Listed here are 11 crystals of space group P3m1 and their formation energy and product of resistivity and mean free path, each value calculated by Quantum ESPRESSO 7.5 with PBEsol.

```
crystal   formation energy (eV/atom)  resistivity × mean free path (×10⁻¹⁶ Ω m²)
TiMoC                        -0.5247                                      19.023
TaNb2CN2                     -1.0244                                      14.150
TiMoGe                       -0.0503                                      16.790
TiMoSi                       -0.1026                                      14.512
Zr2NbCN2                     -1.4771                                       9.343
NiCuRu                        0.1774                                       6.251
Al3CuPt                      -0.6021                                      16.040
TaRuCN                       -0.2132                                       9.351
Zr2VCN2                      -1.3837                                      12.635
Zr2HfC2N                     -1.3377                                      15.609
Al3NiCu                      -0.4304                                      14.338
```

Sorting by product of resistivity and mean free path gives no clear trend in formation energy. TiMoC has the largest product of resistivity and mean free path at 19.023 ×10⁻¹⁶ Ω m². NiCuRu has the smallest product of resistivity and mean free path at 6.251 ×10⁻¹⁶ Ω m².